**Band gap and effective hole mass of crystals of three elements: calculated values**

This table contains 6 crystals of three elements. For each, the band gap and effective hole mass were calculated with optB88-vdW in VASP. All calculations start from structures relaxed earlier with PBEsol.

```
crystal          band gap (eV)  hole mass (mₑ)
NbBiO4 (Cmmm)             1.41            0.37
Al5As3P2 (R3m)            1.39            0.32
VCu3S4 (P-43m)            1.05            0.72
Mg3Te2S (P-3m1)           0.49            0.35
TaCu3S4 (P-43m)           1.93            0.78
ScAlN2 (Pna2_1)           2.58            0.87
```

In the table, the band gap of ScAlN2 (2.58 eV) is the largest, and that of Mg3Te2S (0.49 eV) the smallest. Across the table, the band gap mostly increases with the effective hole mass.

VCu3S4 and NbBiO4 depart from this tendency. The effective hole mass of VCu3S4 is larger (0.72 mₑ against 0.37 mₑ), but its band gap is smaller (1.05 eV against 1.41 eV). Averaged over the 3 crystals that contain sulfur, the band gap is 1.16 eV. For the remaining crystals it is 1.79 eV.